Calculations with PBEsol in VASP 6.6.1 were performed for 18 films with (100) faces, and the resulting mean nearest-neighbour distance, work function and surface energy are collected in the table below.

| crystal | crystal structure | film | mean nearest-neighbour distance (Å) | work function (eV) | surface energy (J/m²) |
|---|---|---|---|---|---|
| CaN2(100) | I4/mmm | 5.3 Å | 1.62 | 2.62 | 0.67 |
| VO2(100) | rutile | 11.4 Å | 1.84 | 5.76 | 0.70 |
| Sc4InN5(100) | C2/m | 9.2 Å | 2.07 | 3.52 | 3.33 |
| ZrHfTi2N4(100) | I4/mmm | 6.6 Å | 2.12 | 2.51 | 1.50 |
| HfCo2Si2(100) | I4/mmm | 5.5 Å | 2.31 | 4.62 | 2.87 |
| NiPdSiGe(100) | Pmn2_1 | 5.0 Å | 2.32 | 4.53 | 1.48 |
| CoPdSi2(100) | P2_1 | 9.2 Å | 2.35 | 4.68 | 1.12 |
| Co5Ru(100) | C2/m | 12.2 Å | 2.43 | 5.12 | 2.58 |
| LaCu2Ge2(100) | I4/mmm | 8.4 Å | 2.55 | 3.98 | 1.49 |
| NbWSi4(100) | C2/m | 12.0 Å | 2.57 | 4.30 | 2.38 |
| Al6Co(100) | I4/mmm | 7.0 Å | 2.60 | 4.00 | 1.60 |
| RhRu5(100) | C2/m | 6.5 Å | 2.60 | 5.30 | 2.85 |
| TaW(100) | Cmmm | 8.0 Å | 2.67 | 4.10 | 3.69 |
| InPd2(100) | Pnma | 11.3 Å | 2.69 | 4.39 | 1.39 |
| TiAl(100) | P4/nmm | 9.8 Å | 2.71 | 3.55 | 1.81 |
| GaIn2Sb3(100) | I-4m2 | 6.8 Å | 2.74 | 4.60 | 0.51 |
| Au3Bi(100) | Pmmn | 4.6 Å | 2.78 | 5.12 | 0.90 |
| ZrGeSb(100) | P4/nmm | 5.7 Å | 2.80 | 4.18 | 1.59 |

The smallest mean nearest-neighbour distance is obtained for CaN2(100), with 1.62 Å, and the largest for ZrGeSb(100), with 2.80 Å. No consistent connection is found between the work function and the mean nearest-neighbour distance of the crystals listed. Sc4InN5(100) and TiAl(100) have nearly the same work function (3.52 eV and 3.55 eV), but clearly different values of the mean nearest-neighbour distance (2.07 Å and 2.71 Å).